Computed densities of states near the Fermi level of selected crystals of two elements

Listed are 11 crystals of two elements with their densities of states near the Fermi level, as calculated by LDA+SOC in GPAW 26.7.0. Prior to these calculations, the structures had been relaxed with PBEsol. Mean atomic masses were determined from the formulae and are not outputs of the calculations.

```
crystal,structure,DOS within 0.2 eV of the Fermi level (states/eV per atom),mean atomic mass (u)
MgBe3,P-6m2,0.14,12.8
AgC6,P6/mmm,0.13,25.7
TiC,rock salt,0.15,29.9
PdSi,Pmmn,0.25,67.3
Cu3Ru,P4/mmm,0.80,72.9
WSi2,I4/mmm,0.09,80.0
LaCu2,P6/mmm,0.61,88.7
HfV2,cubic Laves,1.85,93.5
WN,WC type,0.52,98.9
HfMo2,cubic Laves,0.54,123.5
HfTa2,cubic Laves,1.82,180.1
```

Values of the density of states near the Fermi level range from 0.09 states/eV per atom for WSi2 to 1.85 states/eV per atom for HfV2. The density of states near the Fermi level and the mean atomic mass tend to rise together, with a higher density of states near the Fermi level usually accompanied by a higher mean atomic mass. An exception is seen for TiC and WSi2: TiC has the higher density of states near the Fermi level of the two (0.15 states/eV per atom against 0.09 states/eV per atom), yet its mean atomic mass is lower (29.9 u against 80.0 u). HfV2 and HfTa2 have nearly the same density of states near the Fermi level (1.85 states/eV per atom and 1.82 states/eV per atom) but clearly different values of the mean atomic mass (93.5 u and 180.1 u).